The following table gives electron affinity and ionisation energy for each of 11 films that contain aluminium, as calculated at the PBE level in GPAW 26.7.0. Structural relaxation had been done separately, with PBEsol, prior to the calculations reported here.

```
crystal            crystal structure                     film  electron affinity (eV)  ionisation energy (eV)
Al3In2P5(100)                   Imm2                    8.0 Å                   4.165                    5.60
ScAlInN3(001)                      –  10 Å, Al at the surface                   4.764                    4.82
AlBN2(11-20)                       –   7 Å, Al at the surface                   2.490                    4.94
Al2Ga3Sb5(100)                  Imm2                    8.7 Å                   3.814                    4.49
GaAlN2(100)                   Pmn2_1                    9.4 Å                   3.379                    5.87
AlGaInAs3(110)                C222_1                   16.5 Å                   4.205                    4.60
AlGaSbP(11-20)                  P3m1                    4.1 Å                   3.651                    5.26
AlGaInP3(010)                     Cm                    3.9 Å                   3.689                    5.66
AlGa2AsP2(010)                    Cm                    3.9 Å                   3.714                    5.60
SrAlGeH(11-20)                  P3m1                    4.2 Å                   3.214                    3.68
Al2Ga4Sb3As3(010)                 Cm                   18.8 Å                   4.175                    4.50
```

Among these crystals, ScAlInN3(001) has the largest electron affinity (4.764 eV), while AlBN2(11-20) has the smallest (2.490 eV). In this table, the ionisation energy and the electron affinity show no clear relation to each other. If the table is split into the 4 crystals that contain indium and the remainder, the mean electron affinity is 4.206 eV in the first group and 3.491 eV in the second.